**Screening of crystals of space group Pm that contain germanium by density, mean nearest-neighbour distance, formation energy and density of states near the Fermi level**

This table brings together the density, mean nearest-neighbour distance, formation energy and density of states near the Fermi level of 12 crystals of space group Pm that contain germanium. The numbers come from calculations with r2SCAN in GPAW.

```
crystal      density (g/cm³)  mean nearest-neighbour distance (Å)  formation energy (eV/atom)  DOS within 0.2 eV of the Fermi level (states/eV per atom)
Si2Ge3Pb2C             6.393                                 2.25                      0.3901                                                        0.1
Si2Ge3Sn2C             5.071                                 2.23                      0.2413                                                        0.0
Ge5Sn3                 5.446                                 2.56                      0.0994                                                        0.1
V3WSi2Ge2              7.887                                 2.53                     -0.1255                                                        0.6
Ni2Pd2Si3Ge            7.319                                 2.36                     -0.3934                                                        0.3
CoPd3Si3Ge             7.763                                 2.38                     -0.4322                                                        0.3
Ni3PtSi3Ge             8.355                                 2.31                     -0.4580                                                        0.3
ZrTa3Si3Ge            10.231                                 2.53                     -0.4673                                                        0.5
Ti2V2Si3Ge             5.164                                 2.46                     -0.5286                                                        0.6
Pt2Ir2SiGe3           13.530                                 2.44                     -0.5363                                                        0.1
CoPt3Si3Ge            11.441                                 2.37                     -0.5610                                                        0.3
NiPt3Si3Ge            11.290                                 2.38                     -0.5649                                                        0.3
```

On the whole, the density and the formation energy run against each other: where the density is higher, the formation energy tends to be lower. Compare V3WSi2Ge2 with Ti2V2Si3Ge: the density is higher for V3WSi2Ge2 (7.887 g/cm³ against 5.164 g/cm³), while the formation energy is higher (-0.1255 eV/atom against -0.5286 eV/atom). Si2Ge3Sn2C and Ti2V2Si3Ge have nearly the same density (5.071 g/cm³ and 5.164 g/cm³), but their values of formation energy differ clearly: 0.2413 eV/atom against -0.5286 eV/atom. Si2Ge3Pb2C stands out with the highest formation energy in the table (0.3901 eV/atom), and NiPt3Si3Ge has the lowest formation energy (-0.5649 eV/atom). The calculations cover every crystal listed, but they don't show whether each one can be made, and some exist only on paper so far.